# Bulk modulus and Young's modulus of crystals of space group Pm-3m

For 21 crystals of space group Pm-3m, bulk modulus and Young's modulus were calculated with PET-OMat-S in UPET 0.3.1, and the table gives the results.

\begin{tabular}{lrr}
\hline
crystal & bulk modulus (GPa) & Young's modulus (GPa) \\
\hline
Al3RhN & 177.4 & 128 \\
AlFe3B & 167.9 & 245 \\
Mg8SiGe3 & 55.9 & 98 \\
ScMn3S4 & 71.7 & 109 \\
Al8Pt7Ru & 186.8 & 99 \\
CdSn3Te4 & 39.6 & 54 \\
Ti3CdN & 147.7 & 179 \\
HgPb3S4 & 54.9 & 64 \\
CoNi3Si8 & 146.2 & 125 \\
MnPd2Sb & 113.1 & 57 \\
Sn3PbS4 & 54.9 & 66 \\
Ca3TaO4 & 121.3 & 163 \\
Mg8Si3Ge & 61.7 & 108 \\
Zr3NbC4 & 231.5 & 404 \\
Sc3GaC & 98.3 & 194 \\
Mg4N & 59.2 & 95 \\
ZnIr3N & 238.1 & 173 \\
TiMo3N4 & 262.3 & 174 \\
V3CdN & 180.3 & 139 \\
Sc3GeSn & 62.9 & 93 \\
Ni2CuSn & 142.1 & 70 \\
\hline
\end{tabular}

Of all entries, Zr3NbC4 has the highest Young's modulus (404 GPa) and CdSn3Te4 the lowest (54 GPa). Crystals with a higher bulk modulus mostly have a higher Young's modulus as well. The tendency fails for Al8Pt7Ru and Sc3GaC: bulk modulus 186.8 GPa against 98.3 GPa, Young's modulus 99 GPa against 194 GPa. The crystal with the higher bulk modulus, Al8Pt7Ru, has the lower Young's modulus. Split by whether they contain tin, the crystals give mean Young's moduli of 71 GPa for the 4 that do and 150 GPa for the others.